### Crystals that contain oxygen, formation energy, band gap and mean nearest-neighbour distance

Calculated values of the formation energy, band gap and mean nearest-neighbour distance follow for 12 crystals that contain oxygen. The method is WC, and the program is Quantum ESPRESSO 7.5.

```
crystal                    formation energy (eV/atom)  band gap (eV)  mean nearest-neighbour distance (Å)
Sc3InO (Pm-3m)                                  −1.59           0.00                                 2.38
TiGeO3 (cubic perovskite)                       −2.07           2.00                                 2.08
AlInCu2O4 (P-3m1)                               −1.54           0.68                                 1.89
AgAsO3 (R3m)                                    −0.41           0.00                                 1.83
YAsO4 (I4_1/amd)                                −2.38           3.67                                 1.82
SiO2 (fluorite)                                 −1.70           1.91                                 1.97
K2BaGeO4 (I-4)                                  −1.99           2.87                                 2.11
Sc3AlO (Pm-3m)                                  −1.55           0.00                                 2.35
BaSrZrTiO6 (F-43m)                              −3.29           2.46                                 2.15
La3ScO (Pm-3m)                                  −1.17           0.00                                 2.73
Sc3GaO (Pm-3m)                                  −1.62           0.00                                 2.33
Mg2ZnO3 (Immm)                                  −2.31           2.77                                 2.11
```

The highest formation energy belongs to AgAsO3 (−0.41 eV/atom), the lowest formation energy to BaSrZrTiO6 (−3.29 eV/atom). In most cases, a crystal whose band gap is larger has a lower formation energy. AlInCu2O4 and Sc3GaO run against this tendency. AlInCu2O4 has the larger band gap, 0.68 eV against 0.00 eV, but its formation energy, −1.54 eV/atom, is higher than the −1.62 eV/atom of Sc3GaO. Series with one element going down a group: Sc3AlO −1.55 eV/atom, Sc3GaO −1.62 eV/atom, Sc3InO −1.59 eV/atom. The formation energy changes direction along it.